### A look at Debye temperature, longitudinal speed of sound and volume per atom in crystals that contain niobium

For 11 crystals that contain niobium, the Debye temperature, longitudinal speed of sound and volume per atom listed here come from calculations with SevenNet-0, carried out in SevenNet 0.13.0. The mean atomic mass does not come from the calculations at all but simply from the composition in the formula.

```
crystal     structure  elastic Debye temperature (K)  longitudinal speed of sound (km/s)  volume per atom (Å³)  mean atomic mass (u)
YNbPt2           Amm2                            200                                 3.8                 19.65                142.99
Ba2NbO4        I4/mmm                            331                                 4.7                 16.77                 61.65
NbRe2Mo          C2/m                            226                                 4.9                 16.03                140.32
Ta3NbAl12       Im-3m                            223                                 4.9                 16.00                 59.97
ZrTiNb2Si4         Pm                            420                                 6.3                 15.95                 54.66
BaScNbSnO6        R3m                            360                                 5.4                 14.51                 48.99
SrNb2PbO6      P4/mmm                            407                                 6.0                 13.72                 57.66
HfNbO4           Cmmm                            416                                 6.3                 12.59                 55.90
ZrTi2NbO8        Imm2                            584                                 7.8                 11.78                 33.99
TiNbC2         P4/mmm                            693                                 8.5                 10.88                 41.20
Nb3W3C2N4          Cm                            322                                 4.9                 10.83                 75.86
```

There is a general trend linking the two properties. Crystals whose Debye temperature is higher mostly have a longitudinal speed of sound that is higher too. The comparison between Ba2NbO4 and NbRe2Mo breaks the pattern. The Debye temperature is 331 K for Ba2NbO4 and 226 K for NbRe2Mo, but the longitudinal speed of sound of Ba2NbO4, 4.7 km/s, is lower than the 4.9 km/s found for NbRe2Mo. Taken as a group, the 3 crystals that contain titanium reach an average Debye temperature of 566 K, whereas the rest average 311 K.